# Calculated mean nearest-neighbour distance and layer spacing of sheets that contain mercury

Below we give the mean nearest-neighbour distance and layer spacing for 6 sheets that contain mercury, as calculated with r2SCAN+D3(BJ) in VASP.

```json
[
  {"crystal": "HgI2", "form": "2 layers", "mean nearest-neighbour distance (Å)": 2.828, "layer spacing (Å)": 6.36},
  {"crystal": "HgPSe3", "form": "2 layers", "mean nearest-neighbour distance (Å)": 2.265, "layer spacing (Å)": 6.80},
  {"crystal": "HgPbTe2", "form": "turned 180°, Te over Te", "mean nearest-neighbour distance (Å)": 2.888, "layer spacing (Å)": 9.44},
  {"crystal": "HgPbSe2", "form": "3 layers", "mean nearest-neighbour distance (Å)": 2.705, "layer spacing (Å)": 8.10},
  {"crystal": "Hg4TeSO8", "form": "2 layers", "mean nearest-neighbour distance (Å)": 1.806, "layer spacing (Å)": 4.65},
  {"crystal": "HgSnSe2", "form": "3 layers", "mean nearest-neighbour distance (Å)": 2.675, "layer spacing (Å)": 7.95}
]
```

A larger mean nearest-neighbour distance mostly goes with a larger layer spacing in this set. HgI2 and HgSnSe2 illustrate a departure: the mean nearest-neighbour distance is 2.828 Å for HgI2 and 2.675 Å for HgSnSe2, but the layer spacing of HgI2 (6.36 Å) is smaller than that of HgSnSe2 (7.95 Å).